## Band gap and ionisation energy of films that contain oxygen

We calculated the band gap and ionisation energy of 9 films that contain oxygen with PBE, using VASP, and the results are collected in the table.

```
crystal         crystal structure    film  band gap (eV)  ionisation energy (eV)
AlPO4(001)                   P2_1   4.5 Å          5.537                     8.2
SiGeO4(001)                P2_1/c   7.0 Å          2.900                     7.2
Al4SiO8(001)                 C2/m  22.3 Å          2.570                     6.5
Al2O3(110)                   C2/m  11.4 Å          3.270                     6.4
MgZnO2(010)                  C2/m   6.1 Å          0.995                     4.9
Ba2LaTaO6(010)               C2/m   6.1 Å          2.097                     4.5
Sr2NiMoO6(100)               I4/m   5.6 Å          0.657                     4.2
Li2PdO2(010)                 Immm   7.6 Å          0.896                     4.1
Li4WO4(101)                  I4/m   5.9 Å          1.414                     3.7
```

The largest band gap in the table belongs to AlPO4(001), at 5.537 eV, and the smallest to Sr2NiMoO6(100), at 0.657 eV. The band gap and the ionisation energy tend to move together. A larger band gap usually comes with a higher ionisation energy, but not in every case.

The tendency does not always hold. For Li4WO4(101) the band gap is 1.414 eV, for Sr2NiMoO6(100) it is 0.657 eV. The ionisation energy of Li4WO4(101) is 3.7 eV, which is lower than the 4.2 eV of Sr2NiMoO6(100). If we separate out the 3 crystals that contain aluminium, their mean band gap is 3.792 eV, against 1.493 eV for the rest.